**Computed shear modulus and Debye temperature for crystals that contain cadmium**

The shear modulus and Debye temperature below are computed values. We got them with PET-OMAD-S in UPET 0.3.1, for 7 crystals that contain cadmium.

```
crystal        structure  shear modulus (GPa)  elastic Debye temperature (K)
CdCu2SnSe4          Ama2                   15                          187.1
GaInCdTe4            I-4                   17                          174.1
ZnCd2HgSe2S2        P3m1                   17                          196.5
Al2CdTe4             I-4                   18                          195.9
Zn4Cd6Te3SeS6         P1                   21                          226.8
CdSO4               Cmcm                   27                          352.0
Ca2CdSnS4         P4/mmm                   33                          332.0
```

The shear modulus runs from 15 GPa for CdCu2SnSe4 up to 33 GPa for Ca2CdSnS4. Now compare the Debye temperature with the shear modulus. A higher Debye temperature mostly comes with a higher shear modulus. The trend isn't perfect. Compare CdCu2SnSe4 with GaInCdTe4. Debye temperature: 187.1 K and 174.1 K. Shear modulus: 15 GPa and 17 GPa. So CdCu2SnSe4 has the higher Debye temperature, but its shear modulus is lower. There are 4 crystals here that contain sulfur. On average their shear modulus is 24 GPa, against 17 GPa for the remaining ones.